Below are calculated density, mean nearest-neighbour distance and band gap for 17 crystals of space group Cm that contain nitrogen. The values come from PBE calculations run in GPAW.

| crystal | density (g/cm³) | mean nearest-neighbour distance (Å) | band gap (eV) |
|---|---|---|---|
| Al2B3N5 | 2.900 | 1.563 | 2.56 |
| B2PN | 3.181 | 1.693 | 1.94 |
| HfGeN2O | 6.085 | 1.872 | 2.31 |
| Al3InN4 | 4.384 | 1.935 | 2.14 |
| YAl3N4 | 3.760 | 1.946 | 2.39 |
| YAl2GaN4 | 4.328 | 1.958 | 2.01 |
| InAlN2 | 5.360 | 1.972 | 1.11 |
| ZrTi5N4O6 | 4.122 | 1.977 | 1.68 |
| ScAlInN3 | 4.691 | 1.988 | 1.77 |
| YAl3PN3 | 3.517 | 1.992 | 1.23 |
| HfGePb2N4 | 8.902 | 2.030 | 1.83 |
| YSc3Al2N6 | 4.373 | 2.067 | 0.58 |
| TiTa5N3 | 13.821 | 2.139 | 0.00 |
| YAl3P3N | 2.892 | 2.187 | 1.24 |
| ZrHf2TiN4 | 10.080 | 2.223 | 0.00 |
| TaNbN2 | 11.494 | 2.227 | 0.00 |
| Al2In4Sb3N3 | 5.933 | 2.233 | 0.00 |

Across the table, the mean nearest-neighbour distance largely falls as the band gap rises. The trend does not hold for HfGePb2N4 compared with InAlN2. With a band gap of 1.83 eV against 1.11 eV, HfGePb2N4 still has the larger mean nearest-neighbour distance, 2.030 Å against 1.972 Å. YAl3N4 versus B2PN is a further counterexample: the band gap is larger for YAl3N4 (2.39 eV against 1.94 eV), whereas the mean nearest-neighbour distance is larger for YAl3N4 (1.946 Å against 1.693 Å). Crystals that contain titanium, 3 in total, average 0.56 eV in band gap. The remaining crystals average 1.51 eV.